**A table of mean nearest-neighbour distance and density for crystals that contain tantalum**

We calculated the mean nearest-neighbour distance and density of 10 crystals that contain tantalum with SevenNet-l3i5. The calculations used SevenNet. The table gives the results. Unlike the other columns, the mean atomic mass needs no calculation. The formula gives it.

```
crystal,mean nearest-neighbour distance (Å),density (g/cm³),mean atomic mass (u)
K2TaNbO6 (I4mm),2.1252,5.6,45
TiTaSiC3 (Imm2),2.1117,7.9,49
Ta2O5 (Cmmm),1.9503,7.4,63
TaAl3 (Imm2),2.7706,6.6,65
Ta4CrC5 (R-3m),2.1966,12.8,84
TaNi3 (Pmmn),2.5325,12.0,89
TaCo3 (R-3m),2.4894,12.4,89
Ta3Co3SiGe2 (P-62m),2.4600,11.8,99
Ta5Si3 (P6_3/mcm),2.6129,12.7,124
TaSb2 (C2/m),2.8837,10.2,141
```

The mean nearest-neighbour distance ranges from 1.9503 Å for Ta2O5 to 2.8837 Å for TaSb2. The mean nearest-neighbour distance largely follows the mean atomic mass. Crystals with a higher mean atomic mass mostly show a larger mean nearest-neighbour distance. An exception is Ta3Co3SiGe2. Its mean atomic mass of 99 u is higher than the 65 u of TaAl3. Its mean nearest-neighbour distance of 2.4600 Å is smaller than the 2.7706 Å of TaAl3. Likewise, Ta2O5 has a higher mean atomic mass than K2TaNbO6 (63 u vs. 45 u) but a smaller mean nearest-neighbour distance (1.9503 Å vs. 2.1252 Å).